**Calculated ionisation energy, electron affinity and band gap for films that contain phosphorus**

Calculations with r2SCAN in GPAW gave the ionisation energy, electron affinity and band gap listed here. The table holds 17 films that contain phosphorus.

```
crystal          crystal structure    film  ionisation energy (eV)  electron affinity (eV)  band gap (eV)
Al2InP3(11-20)                P3m1   6.0 Å                    5.70                   4.836           0.86
Al2InBP4(11-20)               P3m1   5.6 Å                    5.25                   4.669           0.58
AlGeP(11-20)                  P3m1   9.8 Å                    5.23                   4.665           0.57
Al4AsP3(010)                    Cm   9.8 Å                    5.86                   4.539           1.32
HgP4(010)                   P2_1/c   7.8 Å                    5.09                   4.445           0.64
BP(10-10)                 wurtzite  11.0 Å                    5.16                   4.433           0.73
In3AsP2(010)                  Imm2  18.9 Å                    5.24                   4.241           1.00
ZnSnAsP(010)                    Cc   4.1 Å                    5.42                   4.214           1.21
AlInP2(100)                  P-4m2  18.0 Å                    5.54                   4.159           1.38
B2PN(11-20)                    R3m   5.8 Å                    5.56                   4.096           1.46
Ag3PSe4(100)                Pmn2_1   3.9 Å                    5.53                   4.009           1.52
In3As2P(100)                  Imm2   8.5 Å                    5.24                   3.943           1.30
Al3AsPN(11-20)                P3m1   7.3 Å                    5.51                   3.775           1.74
Al4As3P(010)                    Cm   7.9 Å                    5.86                   3.725           2.13
In5Sb3P2(100)                 Imm2   4.4 Å                    5.23                   3.590           1.64
CaCd2P2(11-20)               P-3m1   8.6 Å                    4.48                   3.408           1.07
Mg2PCl(11-20)                P-6m2  11.2 Å                    5.06                   3.013           2.05
```

The largest band gap in the table belongs to Al4As3P(010). The smallest belongs to AlGeP(11-20). As a rule, a larger band gap comes with a smaller electron affinity. The rule is not strict. Compare B2PN(11-20) with CaCd2P2(11-20). B2PN(11-20) has the larger band gap: 1.46 eV against 1.07 eV. Its electron affinity is larger, though: 4.096 eV against 3.408 eV.